**Overview of densities in crystals that contain phosphorus**

The following 9 crystals that contain phosphorus were calculated with PBE in the unnamed code. The table gives their densities. Unlike the other columns, the mean atomic mass follows from the formula alone.

```json
[
  {"crystal": "Ga2InP3", "structure": "I-4m2", "mean atomic mass (u)": 58, "density (g/cm³)": 4.25},
  {"crystal": "Ge4P", "structure": "I4/mmm", "mean atomic mass (u)": 64, "density (g/cm³)": 5.42},
  {"crystal": "AlB2P3", "structure": "P6_3mc", "mean atomic mass (u)": 24, "density (g/cm³)": 2.70},
  {"crystal": "Zr2BiP2", "structure": "I4/mmm", "mean atomic mass (u)": 91, "density (g/cm³)": 7.25},
  {"crystal": "Al3P2", "structure": "P-3m1", "mean atomic mass (u)": 29, "density (g/cm³)": 2.71},
  {"crystal": "GaP", "structure": "zinc blende", "mean atomic mass (u)": 50, "density (g/cm³)": 4.01},
  {"crystal": "MoP", "structure": "CsCl type", "mean atomic mass (u)": 63, "density (g/cm³)": 7.78},
  {"crystal": "BP2", "structure": "I4_1/amd", "mean atomic mass (u)": 24, "density (g/cm³)": 3.32},
  {"crystal": "Al2BP3", "structure": "I-4m2", "mean atomic mass (u)": 26, "density (g/cm³)": 2.48}
]
```

Crystals with a higher density tend to have a higher mean atomic mass as well, though not without exception. Compare BP2 and Al2BP3: the density is 3.32 g/cm³ for BP2 and 2.48 g/cm³ for Al2BP3, so BP2 has the higher density. Its mean atomic mass is nevertheless lower, at 24 u against 26 u.

The volume per atom explains why Al2BP3 is the less dense of the two despite its heavier atoms: 17.62 Å³ for Al2BP3, compared with 12.14 Å³ for BP2. Of the crystals listed, 3 contain aluminium. Their mean density is 2.63 g/cm³, while the others average 5.34 g/cm³. At 7.78 g/cm³, the density of MoP is the highest in the set. The density of Al2BP3, 2.48 g/cm³, is the lowest.